# Sheets that contain zirconium: calculated band gap, electron affinity, mean nearest-neighbour distance and layer spacing

For 6 sheets that contain zirconium, the table gives the band gap, electron affinity, mean nearest-neighbour distance and layer spacing as we calculate them with optB88-vdW, using CP2K 2026.2.

| crystal | form | band gap (eV) | electron affinity (eV) | mean nearest-neighbour distance (Å) | layer spacing (Å) |
|---|---|---|---|---|---|
| ZrIN | 2 layers | 0.744 | 4.70 | 2.4718 | 10.59 |
| Zr2PtSnS8 | 2 layers | 1.036 | 5.57 | 2.4800 | 5.75 |
| ZrNCl | 2 layers | 1.830 | 5.11 | 2.3525 | 9.22 |
| ZrHf2S6 | 2 layers | 1.235 | 5.54 | 2.5518 | 5.83 |
| ZrHfS4 | 2 layers | 1.119 | 5.68 | 2.5545 | 5.83 |
| ZrS2 | parallel, S over a deeper S | 1.113 | 5.72 | 2.5781 | 5.83 |

The layer spacing ranges from 5.75 Å for Zr2PtSnS8 to 10.59 Å for ZrIN. The layer spacing tends to fall as the electron affinity rises: where the electron affinity is larger, the layer spacing is mostly smaller. ZrS2 and Zr2PtSnS8 go against this tendency. The electron affinity of ZrS2 is larger (5.72 eV against 5.57 eV), yet its layer spacing is larger (5.83 Å against 5.75 Å).